I calculated minimum direct gaps for 12 crystals that contain indium with HSE06@PBE, using GPAW 26.7.0. The results are collected in the table below. The crystal structures were relaxed beforehand with r2SCAN. The mean atomic mass is not a result of the calculations. It follows directly from the formula.

\begin{tabular}{lrr}
\hline
crystal & minimum direct gap (eV) & mean atomic mass (u) \\
\hline
In2O3 (R-3) & 2.65 & 55.53 \\
InP (R-3m) & 1.23 & 72.90 \\
Ga2InP3 (P6\_3mc) & 1.69 & 57.86 \\
AlInSbP (R3m) & 0.73 & 73.63 \\
In2SiGeO7 (Cm) & 4.27 & 40.21 \\
YInF6 (P4/mmm) & 7.29 & 39.71 \\
NaSrIn3P4 (P-43m) & 0.85 & 64.33 \\
In2Ge2O7 (C2/m) & 3.78 & 44.26 \\
LiInS2 (I4\_1/amd) & 2.45 & 46.47 \\
In2BN3 (P6\_3mc) & 1.33 & 47.08 \\
AlGa3In2N6 (P3m1) & 1.64 & 45.82 \\
AlGaInN3 (Cm) & 2.40 & 42.26 \\
\hline
\end{tabular}

In most cases a higher mean atomic mass goes along with a smaller minimum direct gap. In2O3 and AlGa3In2N6 are an exception. In2O3 has the higher mean atomic mass (55.53 u against 45.82 u). Yet its minimum direct gap is larger, at 2.65 eV against 1.64 eV. I record a further deviation for Ga2InP3 relative to In2BN3: the mean atomic mass of Ga2InP3 (57.86 u) is higher than that of In2BN3 (47.08 u), whereas the minimum direct gap of Ga2InP3 (1.69 eV) is larger than that of In2BN3 (1.33 eV). Averaged over the 4 crystals that contain phosphorus, the minimum direct gap is 1.12 eV, against 3.23 eV for the remaining ones.